Calculated distance to the site's neighbours, maximum atomic spin moment and maximum gap near the Fermi level of point defects in crystals that contain oxygen

Values of distance to the site's neighbours, maximum atomic spin moment and maximum gap near the Fermi level are given for 15 point defects in crystals that contain oxygen. All were calculated with LDA in VASP 6.6.1.

```
crystal	crystal structure	defect	mean distance to neighbours (Å)	max. spin moment of an atom (μB)	max. gap near the Fermi level (eV)
Si2CO6	C2	4.17% N	1.39	0.51	4.919
CdH2O2	–	7.14% P, sheet	1.43	0.28	1.281
SiGeO4	Pc	B-doped, cell of 24 atoms	1.45	0.25	4.232
SiO2	P3_221	B-doped, cell of 27 atoms	1.46	0.18	5.602
SbPO5	C2/c	N-doped, cell of 28 atoms	1.62	0.51	1.890
Rb3TaO8	I-42m	F-doped, cell of 24 atoms	2.03	0.25	2.663
LiAsO3	R-3	Sn-doped, cell of 40 atoms	2.04	0.08	3.541
Mg2TiO4	P4_122	N-doped, cell of 28 atoms	2.06	0.47	2.363
ScIn3O6	R3	Zn-doped, cell of 40 atoms	2.11	0.10	2.235
Mg2Zn3O5	Cm	Ag-doped, cell of 30 atoms	2.17	0.29	1.181
Mg2TiGeO6	R3	Bi-doped, cell of 40 atoms	2.20	0.18	1.608
Ba2CaMoO6	I4/m	16.7% F	2.21	0.67	2.377
AlGa2InO6	R3	Cd-doped, cell of 40 atoms	2.23	0.10	2.729
ZrO2	P2_1/c	La-doped, cell of 24 atoms	2.35	0.13	3.715
ZrHfO4	P-4m2	12.5% N	2.50	0.49	1.796
```

The maximum atomic spin moment is largest for Ba2CaMoO6 with 16.7% F (0.67 μB) and smallest for Sn-doped LiAsO3 (0.08 μB). The data give no consistent trend of maximum atomic spin moment with maximum gap near the Fermi level.